**Comparison of films that contain cadmium by ionisation energy, band gap and electron affinity**

This entry collects 18 films that contain cadmium. For each one, the ionisation energy, band gap and electron affinity were calculated with LDA, and the runs were done in GPAW. The geometries used here come from an earlier relaxation with PBE, not with the method that produced the tabulated values.

\begin{tabular}{lrrrrr}
\hline
crystal & crystal structure & film & ionisation energy (eV) & band gap (eV) & electron affinity (eV) \\
\hline
CdZnS2(11-20) & P3m1 & 6.0 Å & 6.354 & 2.03 & 4.3 \\
CdS(110) & zinc blende & 6.3 Å & 6.135 & 1.56 & 4.6 \\
CdHg2S3(11-20) & P3m1 & 6.3 Å & 5.935 & 1.03 & 4.9 \\
CdSe(10-10) & wurtzite & 3.8 Å & 5.849 & 1.76 & 4.1 \\
CdHgSeS(11-20) & – & 8 Å, Se at the surface & 5.744 & 0.94 & 4.8 \\
MgCd2Te2Se(11-20) & P3m1 & 6.8 Å & 5.720 & 1.62 & 4.1 \\
MgCdTe2(11-20) & R3m & 7.0 Å & 5.711 & 1.75 & 4.0 \\
CdTe(10-10) & wurtzite & 8.1 Å & 5.575 & 1.23 & 4.3 \\
SrCdGeTe4(100) & – & 13 Å, Te at the surface & 5.537 & 0.54 & 5.0 \\
Cd3Te2S(100) & I-4m2 & 4.5 Å & 5.537 & 1.65 & 3.9 \\
ZnCd2Te3(11-20) & P3m1 & 9.2 Å & 5.513 & 1.37 & 4.1 \\
ZnCdHgTe3(010) & Imm2 & 4.6 Å & 5.478 & 1.49 & 4.0 \\
BeCdHgTe3(11-20) & P3m1 & 8.9 Å & 5.462 & 1.16 & 4.3 \\
Cd2AsCl(11-20) & P3m1 & 9.0 Å & 5.406 & 0.65 & 4.8 \\
Cd2HgTe3(100) & I-4m2 & 9.4 Å & 5.374 & 0.97 & 4.4 \\
Mg5CdO6(100) & C2/m & 13.9 Å & 4.775 & 0.95 & 3.8 \\
CdSb(001) & Pbca & 8.7 Å & 4.671 & 0.65 & 4.0 \\
Ba3Cd2Sb4(010) & C2/m & 4.9 Å & 3.488 & 0.42 & 3.1 \\
\hline
\end{tabular}

By and large, the band gap and the ionisation energy rise together here: where the band gap is larger, the ionisation energy is usually higher too. Compare ZnCdHgTe3(010) with CdHgSeS(11-20). The band gap is 1.49 eV for ZnCdHgTe3(010) and 0.94 eV for CdHgSeS(11-20), so ZnCdHgTe3(010) has the larger band gap. Even so, its ionisation energy is lower: 5.478 eV against 5.744 eV. Cd3Te2S(100) is another exception. Its band gap is larger than that of CdHg2S3(11-20) (1.65 eV against 1.03 eV), yet its ionisation energy, at 5.537 eV, is lower than the 5.935 eV of CdHg2S3(11-20). At 2.03 eV, CdZnS2(11-20) tops the table in band gap, while Ba3Cd2Sb4(010) sits at the bottom with 0.42 eV.